The table below lists the ionisation energy and electron affinity of 6 films with (11-20) faces that contain arsenic, all calculated with PBE+D3(BJ) in VASP. The geometries were taken from an earlier relaxation performed with r2SCAN.

| crystal | crystal structure | film | ionisation energy (eV) | electron affinity (eV) |
|---|---|---|---|---|
| AlGaInAs3(11-20) | P3m1 | 4.1 Å | 5.345 | 3.589 |
| Al5SbAs3P(11-20) | R3m | 4.0 Å | 5.612 | 3.670 |
| GaAs(11-20) | wurtzite | 8.1 Å | 5.177 | 3.731 |
| GaInAs2(11-20) | R3m | 10.4 Å | 4.870 | 4.067 |
| Al4Sb3As(11-20) | R3m | 8.5 Å | 4.965 | 4.097 |
| Ga2BAs3(11-20) | P3m1 | 5.8 Å | 5.003 | 4.916 |

The ionisation energies range from 4.870 eV for GaInAs2(11-20) to 5.612 eV for Al5SbAs3P(11-20). The ionisation energies and electron affinities broadly run against each other: where the ionisation energy is higher, the electron affinity is mostly smaller. One departure concerns Ga2BAs3(11-20) and GaInAs2(11-20). The ionisation energy is 5.003 eV for Ga2BAs3(11-20) and 4.870 eV for GaInAs2(11-20), while the electron affinity is 4.916 eV and 4.067 eV respectively, so the electron affinity of Ga2BAs3(11-20) is larger despite the higher ionisation energy. The 3 crystals that contain aluminium have a mean ionisation energy of 5.307 eV, compared with 5.017 eV for the others.